# Point defects in crystals that contain oxygen: substitution energy and maximum gap near the Fermi level

Below are 10 point defects in crystals that contain oxygen. For each one the table gives the substitution energy and maximum gap near the Fermi level, as calculated with PBE in CP2K.

| crystal | crystal structure | defect | substitution energy (eV) | max. gap near the Fermi level (eV) |
|---|---|---|---|---|
| LiNbO3 | R3c | Mg-doped, cell of 40 atoms | 0.34 | 3.14 |
| LiTaO3 | R3c | Nb-doped, cell of 40 atoms | 1.25 | 3.62 |
| LiRhO2 | Fd-3m | Cd-doped, cell of 32 atoms | 3.78 | 0.41 |
| BaMgMnO3 | Imm2 | Li-doped, cell of 36 atoms | 0.59 | 0.96 |
| SrZrO3 | Imma | Hf-doped, cell of 30 atoms | -0.73 | 3.60 |
| HgSO4 | – | Al-doped, sheet, cell of 24 atoms | -5.36 | 2.71 |
| GeO2 | P4_2/mnm | Sb-doped, −2% biaxial strain in the (001) plane, cell of 24 atoms | 3.12 | 0.61 |
| HfSiO4 | F-43m | Ga-doped, cell of 24 atoms | 5.65 | 4.75 |
| TaNbB2O8 | I-4m2 | W-doped, cell of 48 atoms | 3.86 | 2.23 |
| MgZnSiGeO6 | R3 | Cd-doped, cell of 40 atoms | 3.77 | 2.94 |

No clear pattern connects substitution energy with maximum gap near the Fermi level across the table. The largest maximum gap near the Fermi level in the table belongs to Ga-doped HfSiO4 (4.75 eV). The smallest maximum gap near the Fermi level belongs to Cd-doped LiRhO2 (0.41 eV). Despite nearly matching substitution energy (3.78 eV for Cd-doped LiRhO2, 3.77 eV for Cd-doped MgZnSiGeO6), the two differ clearly in maximum gap near the Fermi level, with 0.41 eV and 2.94 eV. Defects are treated as neutral, with energies taken relative to the pure elements as the source and sink of atoms.